Listed are 11 crystals that contain gallium with their minimum direct gaps, as calculated with HSE06 in VASP. The calculations use structures relaxed with r2SCAN. Unlike the other columns, the mean atomic mass comes from the formula alone.

```
crystal    structure  mean atomic mass (u)  minimum direct gap (eV)
Al3Ga2P5         R3m                    38                     2.92
GaP         wurtzite                    50                     2.21
Ga3In2Sb5      I-4m2                   105                     0.42
GaInS3          C2/m                    56                     1.93
Ga2AsP           R3m                    61                     1.89
GaIn3As4         R3m                    89                     0.32
GaInN2        Pna2_1                    53                     1.75
Na3GaF6        Fm-3m                    25                     7.85
Al2GaInN4       P3m1                    37                     2.31
Ga3InP4        P-4m2                    56                     2.24
Al5GaSb6       P-4m2                    78                     1.61
```

Na3GaF6 has the largest minimum direct gap in the table, 7.85 eV. The smallest minimum direct gap, 0.32 eV, belongs to GaIn3As4. A higher mean atomic mass generally goes with a smaller minimum direct gap in this set. One exception is GaInS3 compared with GaInN2: its mean atomic mass is higher (56 u against 53 u), but its minimum direct gap is larger (1.93 eV against 1.75 eV). Averaged over the 6 crystals that contain indium, the minimum direct gap is 1.50 eV. For the rest it is 3.30 eV.